### Computed density, mean nearest-neighbour distance and maximum zone-centre phonon frequency without LO shift across crystals that contain oxygen

Here are 18 crystals that contain oxygen with their density, mean nearest-neighbour distance and maximum zone-centre phonon frequency without LO shift, all calculated with MACE-MPA-0 in MACE.

| crystal | structure | density (g/cm³) | mean nearest-neighbour distance (Å) | max. phonon at Γ, no LO shift (cm⁻¹) |
|---|---|---|---|---|
| TiGeO3 | R-3 | 3.815 | 1.9401 | 654.45 |
| SrSc2HfO6 | R32 | 5.824 | 2.0534 | 711.43 |
| KScSn2O6 | Pmm2 | 4.938 | 2.0991 | 696.36 |
| LaYTaNbO8 | P2 | 6.500 | 2.0064 | 756.44 |
| InAuO | P4_222 | 8.531 | 2.1437 | 517.62 |
| NiWPb2O6 | I4/m | 9.540 | 2.1133 | 794.31 |
| Sr2NbBiO6 | Pmm2 | 5.430 | 2.1131 | 700.66 |
| La2VRuO6 | P4/mmm | 6.975 | 2.1381 | 639.40 |
| HfTiV2O8 | C222 | 5.151 | 1.9472 | 761.64 |
| BaNb2O6 | P4/mmm | 5.219 | 2.0998 | 820.84 |
| HfNb2O6 | I4/mmm | 7.895 | 2.1837 | 610.32 |
| La2HgSnO6 | P4/mmm | 7.708 | 2.2147 | 730.82 |
| ScAlCO | P6_3mc | 3.551 | 1.9519 | 671.59 |
| LiHf2AlO6 | P4/mmm | 6.010 | 2.1865 | 807.59 |
| NiCO3 | R-3c | 4.296 | 1.4529 | 1340.54 |
| TaRu3O8 | Cmmm | 7.550 | 1.9890 | 663.92 |
| La2AlBiO6 | Fm-3m | 7.259 | 2.1178 | 750.44 |
| CdCu7O8 | P3m1 | 5.856 | 1.9752 | 491.93 |

Between the density and the maximum zone-centre phonon frequency without LO shift, this table shows no clear relation. Of all the crystals here, NiCO3 comes out with the highest maximum zone-centre phonon frequency without LO shift (1340.54 cm⁻¹), while CdCu7O8 has the lowest (491.93 cm⁻¹).